This table lists the band gaps of 11 crystals of three elements, calculated with LAK in VASP. The crystal structures were relaxed beforehand with PBE+D3(BJ). The column of mean atomic mass is computed from composition, not from the calculations.

```
crystal            mean atomic mass (u)  band gap (eV)
ZnSnS3 (R3c)                      56.05           1.18
Mo2SeS3 (P2_1/m)                  61.18           0.88
MoAsF (R3m)                       63.29           1.42
HfSnS4 (C2/m)                     70.91           0.56
HfPtS4 (P2/m)                     83.64           1.07
Sn3Te2Se4 (P-3m1)                103.02           0.00
W3MoSe8 (Pmm2)                   106.60           1.00
TiSnTe4 (P3m1)                   112.83           0.00
SiSn3Te8 (P-3m1)                 117.08           0.00
Ga2BiSb (P4mm)                   117.55           0.00
VPtTe4 (P2/m)                    126.07           0.00
```

For the 4 crystals that contain tellurium, the band gap averages 0.00 eV. The other crystals average 0.87 eV. In general, a higher mean atomic mass is accompanied by a smaller band gap, with some exceptions. HfPtS4 and Mo2SeS3 run against the tendency: with a mean atomic mass of 83.64 u against 61.18 u, HfPtS4 has the higher mean atomic mass, whereas its band gap, 1.07 eV against 0.88 eV, is larger. Another exception is found for W3MoSe8 and HfSnS4. Of the two, W3MoSe8 has the higher mean atomic mass, at 106.60 u against 70.91 u, while its band gap (1.00 eV) is larger than that of HfSnS4 (0.56 eV).